Computed longitudinal speed of sound, minimum optical phonon frequency, transverse speed of sound and estimated Vickers hardness for crystals of space group Imm2

Below are the calculated longitudinal speed of sound, minimum optical phonon frequency, transverse speed of sound and estimated Vickers hardness of 12 crystals of space group Imm2. All values come from PET-MAD-S 1.6 calculations in UPET.

```
crystal,longitudinal speed of sound (km/s),min. optical phonon at Γ (cm⁻¹),transverse speed of sound (km/s),estimated Vickers hardness (GPa)
Al3AsP2,6.9,116.4,4.0,6.79
Al3As2P,6.2,100.8,3.6,6.39
GaIn2N3,6.0,107.1,3.2,10.33
GaIn2P3,5.1,71.2,2.8,5.53
Al3Sb2As,4.9,67.7,2.8,4.78
Ge9Sn,4.4,54.6,2.5,5.15
AlIn2SbP2,4.6,54.9,2.5,4.32
Ga3Sb2As,4.2,65.3,2.5,5.06
In3AsP2,4.4,60.3,2.4,4.20
In3SbAsP,4.0,47.2,2.2,3.81
GaIn2Sb3,3.7,48.1,2.0,3.54
In3Sb2As,3.7,45.6,2.0,3.24
```

Of the crystals listed, GaIn2N3 has the highest estimated Vickers hardness (10.33 GPa) and In3Sb2As the lowest (3.24 GPa). In general, the transverse speed of sound is higher where the estimated Vickers hardness is higher.

The tendency fails for Ge9Sn and Al3Sb2As. Although Ge9Sn has the higher estimated Vickers hardness, 5.15 GPa against 4.78 GPa, its transverse speed of sound of 2.5 km/s is lower than the 2.8 km/s of Al3Sb2As. Crystals that contain antimony, 6 in this table, reach a mean estimated Vickers hardness of 4.12 GPa. The remaining crystals have a mean of 6.40 GPa.